Here are mean nearest-neighbour distance and surface energy for 10 films with (0001) faces. None of these are measured. They were calculated with PET-OMat-S in UPET 0.3.1.

| crystal | crystal structure | film | mean nearest-neighbour distance (Å) | surface energy (J/m²) |
|---|---|---|---|---|
| ZnSnO3(0001) | R-3 | 9.5 Å | 2.001 | 0.4 |
| Pt2Si3(0001) | P6_3/mmc | 12.1 Å | 2.450 | 1.0 |
| Sc(0001) | hcp | 15.3 Å | 3.153 | 1.1 |
| Gd2O3(0001) | R-3c | 10.1 Å | 2.219 | 1.1 |
| Al3Pt2(0001) | P-3m1 | 5.2 Å | 2.574 | 1.3 |
| Cu(0001) | hcp | 6.3 Å | 2.547 | 1.4 |
| NiIr2(0001) | CdI2 type | 19.2 Å | 2.573 | 2.0 |
| FeCo2(0001) | P-3m1 | 18.5 Å | 2.479 | 2.1 |
| Co3W(0001) | P6_3/mmc | 4.0 Å | 2.387 | 2.5 |
| Fe3Re(0001) | P6_3/mmc | 10.0 Å | 2.472 | 2.7 |

Is mean nearest-neighbour distance related to surface energy in this table? Not in any clear way. Sc(0001) has the largest mean nearest-neighbour distance, at 3.153 Å. ZnSnO3(0001) has the smallest, at 2.001 Å.